The values below are mean nearest-neighbour distance, formation energy and density of 14 crystals that contain carbon, computed with SCAN as implemented in VASP.

| crystal | structure | mean nearest-neighbour distance (Å) | formation energy (eV/atom) | density (g/cm³) |
|---|---|---|---|---|
| Ta3C2 | R3m | 2.163 | -0.54 | 14.93 |
| TaVC | P-3m1 | 2.107 | -0.55 | 11.03 |
| Ta4Ge3C | P-43m | 2.219 | 0.70 | 9.54 |
| GePb4C3 | Amm2 | 2.381 | 1.30 | 8.77 |
| PbC3 | P-4m2 | 1.849 | 1.63 | 8.38 |
| NiC | Cmcm | 1.684 | 0.60 | 7.28 |
| NbSiSnC | Pmn2_1 | 2.199 | 0.19 | 6.63 |
| Zr3C2 | R3m | 2.274 | -0.86 | 6.28 |
| Si2Ge3SnPbC | Pmm2 | 2.238 | 0.35 | 5.68 |
| Si2Ge3Sn2C | R3m | 2.373 | 0.53 | 4.93 |
| Si2Ge3C3 | R3m | 2.022 | 0.47 | 4.66 |
| Sc3AlC | Pm-3m | 2.438 | -0.71 | 3.16 |
| Si3C | R3m | 2.020 | 0.28 | 2.74 |
| CaC2 | I4/mmm | 1.693 | -0.19 | 2.23 |

Of all entries, Sc3AlC has the largest mean nearest-neighbour distance, 2.438 Å, and NiC the smallest, 1.684 Å. The mean nearest-neighbour distance does not follow the formation energy in any clear way here.